Listed below are 9 crystals of four elements together with their maximum zone-centre phonon frequency without LO shift and minimum direct gap, as calculated with HSE06 in the unnamed code. The mean atomic mass column needs no calculation, since it is fixed by the formula of each crystal.

| crystal | structure | max. phonon at Γ, no LO shift (cm⁻¹) | minimum direct gap (eV) | mean atomic mass (u) |
|---|---|---|---|---|
| BaCaTi2O6 | Pmm2 | 822.44 | 4.0 | 36.91 |
| BaSrTi2O6 | Pmm2 | 803.25 | 3.9 | 41.67 |
| Ba2HfTiO6 | P4/mmm | 718.27 | 3.4 | 59.70 |
| BaTi2PbO6 | Pmm2 | 806.74 | 3.4 | 53.63 |
| AlGa4InN6 | Cmmm | 707.17 | 2.7 | 42.06 |
| Ba2NbGaO6 | P4/mmm | 707.15 | 2.6 | 53.33 |
| LiScRhSb | F-43m | 379.89 | 1.5 | 69.14 |
| LiYRhSb | F-43m | 342.25 | 1.3 | 80.13 |
| LiLuRhSb | F-43m | 348.36 | 1.2 | 101.64 |

In this set, no crystal exceeds BaCaTi2O6 in maximum zone-centre phonon frequency without LO shift (822.44 cm⁻¹), and none falls below LiYRhSb (342.25 cm⁻¹). There is a general tendency for the minimum direct gap to be larger where the maximum zone-centre phonon frequency without LO shift is higher. The tendency breaks down for BaTi2PbO6 and BaSrTi2O6: BaTi2PbO6 has the higher maximum zone-centre phonon frequency without LO shift of the two (806.74 cm⁻¹ against 803.25 cm⁻¹), yet its minimum direct gap (3.4 eV) is smaller than that of BaSrTi2O6 (3.9 eV). If we separate out the 3 crystals that contain antimony, their mean maximum zone-centre phonon frequency without LO shift comes to 356.83 cm⁻¹, while the rest average 760.84 cm⁻¹.